## Densities of states near the Fermi level of crystals that contain cobalt

Listed here are 8 crystals that contain cobalt together with their densities of states near the Fermi level. The calculations used LDA as implemented in GPAW 26.7.0. Before these calculations, all structures had been relaxed with r2SCAN. Unlike the other columns, the mean atomic mass needs no calculation beyond the formula.

| crystal | mean atomic mass (u) | DOS within 0.2 eV of the Fermi level (states/eV per atom) |
|---|---|---|
| Co3PdSi3Ge (R3) | 55.0 | 0.439 |
| CoNiRuSi6 (Imm2) | 43.0 | 0.355 |
| CoP (Pnma) | 45.0 | 0.545 |
| CoNiSi4 (R-3m) | 38.3 | 0.182 |
| TiNbAl3Co3 (R-3m) | 49.8 | 0.659 |
| CoNiIrSi6 (Imm2) | 53.2 | 0.277 |
| Ti4AlCoN2 (P-6m2) | 38.2 | 0.743 |
| TiAlCo4 (F-43m) | 51.8 | 1.126 |

Sorting the table by density of states near the Fermi level leaves the mean atomic mass without any clear pattern. TiAlCo4 and CoNiSi4 mark the two ends of the range in density of states near the Fermi level, with 1.126 states/eV per atom and 0.182 states/eV per atom.